The following table gives the calculated minimum direct gap and effective electron mass of 10 crystals that contain silicon. The calculations were carried out with PBE+D3(BJ) in Quantum ESPRESSO. All calculations were performed on structures that had been relaxed with PBEsol beforehand. Unlike the other quantities, the mean atomic mass follows from the formula and is not a calculated result.

<table>
<tr><th>crystal</th><th>structure</th><th>mean atomic mass (u)</th><th>minimum direct gap (eV)</th><th>electron mass (mₑ)</th></tr>
<tr><td>In2SiGeO7</td><td>Cm</td><td>40.2</td><td>2.6</td><td>0.3</td></tr>
<tr><td>Ga2SiGeO7</td><td>Cm</td><td>32.0</td><td>2.9</td><td>0.3</td></tr>
<tr><td>Si3Ge3N8</td><td>R3</td><td>29.6</td><td>3.0</td><td>0.3</td></tr>
<tr><td>SiC5</td><td>P3m1</td><td>14.7</td><td>3.2</td><td>0.4</td></tr>
<tr><td>SiSnS4</td><td>I-4</td><td>45.8</td><td>2.2</td><td>0.4</td></tr>
<tr><td>Si3GeO8</td><td>C2/m</td><td>23.7</td><td>3.9</td><td>0.5</td></tr>
<tr><td>Si3GeO8</td><td>P2/m</td><td>23.7</td><td>3.9</td><td>0.5</td></tr>
<tr><td>SiGe2SnO8</td><td>C2</td><td>35.0</td><td>3.0</td><td>0.5</td></tr>
<tr><td>SiO2</td><td>Cc</td><td>20.0</td><td>5.6</td><td>0.6</td></tr>
<tr><td>SiPbS4</td><td>I-4</td><td>60.6</td><td>1.0</td><td>0.6</td></tr>
</table>

The values of the minimum direct gap extend from 1.0 eV, obtained for SiPbS4, up to 5.6 eV, obtained for SiO2. The minimum direct gap and the mean atomic mass are broadly related in the opposite sense, a larger minimum direct gap usually going with a lower mean atomic mass. Comparison of Si3GeO8 (C2/m) with SiC5 shows a departure from this pattern. The minimum direct gap of Si3GeO8 (C2/m) is larger (3.9 eV compared with 3.2 eV), whereas its mean atomic mass is higher (23.7 u compared with 14.7 u). A mean minimum direct gap of 3.6 eV is obtained for the 6 crystals that contain oxygen, as compared with 2.4 eV for the others.